**Point defects in crystals that contain lanthanum and their calculated substitution energy and maximum gap near the Fermi level**

PBE calculations with VASP were performed for 14 point defects in crystals that contain lanthanum, and the resulting substitution energy and maximum gap near the Fermi level are given in the table.

| crystal | crystal structure | defect | substitution energy (eV) | max. gap near the Fermi level (eV) |
|---|---|---|---|---|
| LaClO | P4/nmm | Te-doped, cell of 24 atoms | 3.8 | 2.98 |
| LaGaO3 | R-3c | Si-doped, cell of 30 atoms | −0.1 | 2.91 |
| LaYGeO5 | Pc | F-doped, cell of 32 atoms | 0.5 | 1.71 |
| LaZnPO | P4/nmm | Bi-doped, −2.4% biaxial strain in the (001) plane, cell of 32 atoms | 4.0 | 0.35 |
| LaCuSeO | P4/nmm | P-doped, cell of 32 atoms | 0.9 | 1.45 |
| Sr2LaFeO6 | R-3 | K-doped, cell of 30 atoms | 3.9 | 0.59 |
| RbLaAl2As2 | Pm | Sn-doped, cell of 24 atoms | 1.2 | 0.25 |
| Cs3La3Si2I4 | Cc | Hf-doped, cell of 24 atoms | 2.3 | 0.30 |
| La2TiPbO6 | R-3 | Bi-doped, cell of 40 atoms | 7.1 | 1.02 |
| LaTaO4 | Cmc2_1 | N-doped, cell of 24 atoms | 5.6 | 2.09 |
| LaBO3 | P2_1/m | N-doped, cell of 30 atoms | 5.2 | 2.97 |
| La2Zr2O7 | Fd-3m | N-doped, cell of 44 atoms | 6.0 | 3.71 |
| LaAgO2 | R-3m | Ba-doped, cell of 28 atoms | 3.8 | 2.87 |
| CsLaS2 | R-3m | Cl-doped, cell of 28 atoms | 0.3 | 2.54 |

Among the crystals listed, Bi-doped La2TiPbO6 exhibits the highest substitution energy, at 7.1 eV, while Si-doped LaGaO3 exhibits the lowest, at −0.1 eV. For the crystals considered here, substitution energy and maximum gap near the Fermi level vary largely independently of each other. Averaged over the 11 crystals that contain oxygen, the substitution energy amounts to 3.7 eV. The average over the rest of the table is 1.3 eV. Only neutral defects are included, and the pure elements are taken as the reservoir for exchanged atoms.